Using UPET with PET-MAD-S 1.6+D3(BJ), we computed the formation energy and Poisson's ratio of 9 crystals of space group Cm that contain tellurium. The results are listed in the table.

| crystal | formation energy (eV/atom) | Poisson's ratio |
|---|---|---|
| ScBi2SbTe6 | -0.537 | 0.248 |
| W4TeS7 | -0.887 | 0.234 |
| Sb4TeSe5 | -0.266 | 0.255 |
| Cd2Hg2Te3Se | -0.393 | 0.385 |
| BiAs3Te5Se | -0.061 | 0.267 |
| Sb4Te2Se3S | -0.221 | 0.257 |
| Sb6Te4Se4S | -0.238 | 0.246 |
| ZnCd2Te3 | -0.542 | 0.333 |
| Bi4Te3S3 | -0.367 | 0.274 |

Sorting the crystals by Poisson's ratio did not bring them into any recognisable order of formation energy. Of all the crystals in the table, Cd2Hg2Te3Se had the highest Poisson's ratio (0.385), and W4TeS7 had the lowest Poisson's ratio (0.234). Averaged over the 4 crystals that contain antimony, the Poisson's ratio was 0.252. For the other crystals it was 0.299.